# Calculated minimum direct gap and volume per atom for crystals of two elements

Below are minimum direct gap and volume per atom of 12 crystals of two elements. We calculated them with GPAW 26.7.0 at the PBE level.

```
crystal,structure,minimum direct gap (eV),volume per atom (Å³)
MgF2,fluorite,6.82,10.40
Al2O3,R-3c,5.81,8.84
AlN,rock salt,5.31,8.48
La2O3,P-3m1,3.98,16.68
YH3,ReO3 type,2.82,19.13
BaO2,Cmcm,2.73,21.57
Na2Te,antifluorite,2.06,32.75
Ag2S,Pn-3m,1.53,26.88
Hf3N4,Fd-3m,1.10,13.45
Si13Ge3,Pm,0.70,21.08
Ca2Ge,antifluorite,0.59,31.33
SiSn,R-3m,0.39,27.74
```

On the whole, the minimum direct gap is smaller in crystals whose volume per atom is larger. Compare BaO2 (volume per atom 21.57 Å³, minimum direct gap 2.73 eV) with Hf3N4 (volume per atom 13.45 Å³, minimum direct gap 1.10 eV). Here the crystal with the larger volume per atom has the larger minimum direct gap.